This table holds calculated ionisation energy and electron affinity for 10 single layers. The calculations used PBE and were run in SIESTA 5.4.2. The crystal structures used here had been relaxed beforehand with PBEsol.

```
crystal,ionisation energy (eV),electron affinity (eV)
InClO,7.4,4.580
TiMnCl6,6.3,5.517
SiP,5.7,3.807
WMoS4,5.5,5.494
CrClO,5.5,4.751
GeSeS,5.4,5.392
PbP,5.3,4.580
TiCrCl6,5.0,4.875
WMoSe4,5.0,4.929
SnSe,4.1,3.276
```

There is no clear trend linking the electron affinity to the ionisation energy in these results. At the top of the electron affinity range is TiMnCl6 with 5.517 eV, and at the bottom is SnSe with 3.276 eV.